We calculate the mean nearest-neighbour distance, density and formation energy of 12 crystals that contain silicon with MACE-MPA-0, using MACE 0.3.16, and collect the values in the table below. The calculations do not produce the mean atomic mass. It comes directly from the chemical formula.

| crystal | structure | mean atomic mass (u) | mean nearest-neighbour distance (Å) | density (g/cm³) | formation energy (eV/atom) |
|---|---|---|---|---|---|
| HfWSi | half-Heusler | 130.1 | 2.67 | 11.10 | 0.5216 |
| Si5Ge6Pb | P3m1 | 65.3 | 2.45 | 4.65 | 0.1018 |
| Si5GeSn2 | Pm | 56.3 | 2.42 | 3.89 | 0.0898 |
| WSiGe | Cmmm | 94.9 | 2.63 | 10.92 | -0.1239 |
| LaZn3Si2 | P6/mmm | 65.2 | 2.69 | 5.94 | -0.2076 |
| TiCoSi4 | Amm2 | 36.5 | 2.41 | 4.75 | -0.2746 |
| Ni8Si7Ge | R3 | 46.2 | 2.36 | 6.71 | -0.4192 |
| Y2AlSi2 | Immm | 52.2 | 2.69 | 4.25 | -0.7444 |
| Ga2Si2O7 | C2/c | 28.0 | 1.67 | 4.06 | -2.4983 |
| HfSi2O6 | C222 | 36.7 | 1.66 | 3.57 | -3.1292 |
| HfSiO4 | P6_3mc | 45.1 | 1.68 | 3.20 | -3.1885 |
| ZrHf2SiO8 | Cmmm | 50.4 | 1.94 | 7.22 | -3.3271 |

The mean atomic mass hardly separates TiCoSi4 (36.5 u) from HfSi2O6 (36.7 u), while the mean nearest-neighbour distance does: 2.41 Å against 1.66 Å. Ranking the crystals by mean atomic mass and by mean nearest-neighbour distance gives broadly similar orders, with a higher mean atomic mass usually meaning a larger mean nearest-neighbour distance. Counter to this tendency, the mean nearest-neighbour distance of Si5Ge6Pb (2.45 Å) is smaller than that of Y2AlSi2 (2.69 Å), even though the mean atomic mass of Si5Ge6Pb is higher (65.3 u vs 52.2 u).